### Density, formation energy, volume per atom and band gap of crystals of space group C2

For 9 crystals of space group C2, the density, formation energy, volume per atom and band gap were calculated with PBE using SIESTA 5.4.2. The results are collected in the following table.

| crystal | density (g/cm³) | formation energy (eV/atom) | volume per atom (Å³) | band gap (eV) |
|---|---|---|---|---|
| Li2AlInW4O16 | 7.0 | -2.23 | 11.325 | 2.756 |
| Al2GaIn2N5 | 5.4 | -0.70 | 12.932 | 1.406 |
| Sc4SeS2O3 | 3.7 | -2.60 | 16.555 | 1.086 |
| CdAu10Sn | 16.2 | -0.07 | 18.817 | 0.000 |
| HfTi | 9.4 | 0.02 | 19.978 | 0.000 |
| Si3Sn | 3.9 | 0.25 | 21.761 | 0.000 |
| Al2GaIn2P5 | 3.6 | -0.43 | 23.238 | 1.687 |
| Al2GaIn2As5 | 4.6 | -0.38 | 26.201 | 0.504 |
| Al2GaIn2Sb5 | 4.9 | -0.16 | 32.840 | 0.213 |

Of all crystals listed, Si3Sn shows the highest formation energy (0.25 eV/atom). At the other end of the range stands Sc4SeS2O3, with -2.60 eV/atom. As a rule, though not without exceptions, a higher formation energy is accompanied by a smaller band gap. The trend does not hold for all pairs. The formation energy of Al2GaIn2P5 is higher than that of Sc4SeS2O3 (-0.43 eV/atom against -2.60 eV/atom), but its band gap is larger (1.687 eV against 1.086 eV).